## Volume per atom, basal-plane product of resistivity and mean free path and Fermi velocity across a set of crystals that contain silicon

The table lists the volume per atom, basal-plane product of resistivity and mean free path and Fermi velocity of 9 crystals that contain silicon, all calculated with r2SCAN in the unnamed code.

```
crystal  structure  volume per atom (Å³)  basal-plane product of resistivity and mean free path (×10⁻¹⁶ Ω m²)  mean Fermi velocity (×10⁵ m/s)
TiWSi         P3m1                15.967                                                                 27.0                             2.3
Y2Si          R-3m                30.189                                                                 24.6                             2.7
HfTiSi2     P4/mmm                17.911                                                                 41.9                             3.6
BaSi2         R-3m                27.482                                                                 50.3                             3.7
TaNbSi2      P-6m2                20.741                                                                 12.7                             4.1
CoNiSi2     P4/mmm                10.578                                                                  8.7                             4.3
WSiC          I4mm                12.612                                                                  6.5                             5.0
SrAlSi       P-6m2                24.939                                                                 17.1                             6.0
Pd2SiGe     P4/mmm                15.196                                                                  9.2                             7.3
```

Looking at basal-plane product of resistivity and mean free path, the range runs from 6.5 ×10⁻¹⁶ Ω m² for WSiC up to 50.3 ×10⁻¹⁶ Ω m² for BaSi2. Sort by volume per atom and the basal-plane product of resistivity and mean free path mostly climbs along, though a few crystals step out of line. Y2Si breaks this: its volume per atom is larger than that of HfTiSi2, 30.189 Å³ against 17.911 Å³, yet its basal-plane product of resistivity and mean free path is smaller, 24.6 ×10⁻¹⁶ Ω m² against 41.9 ×10⁻¹⁶ Ω m².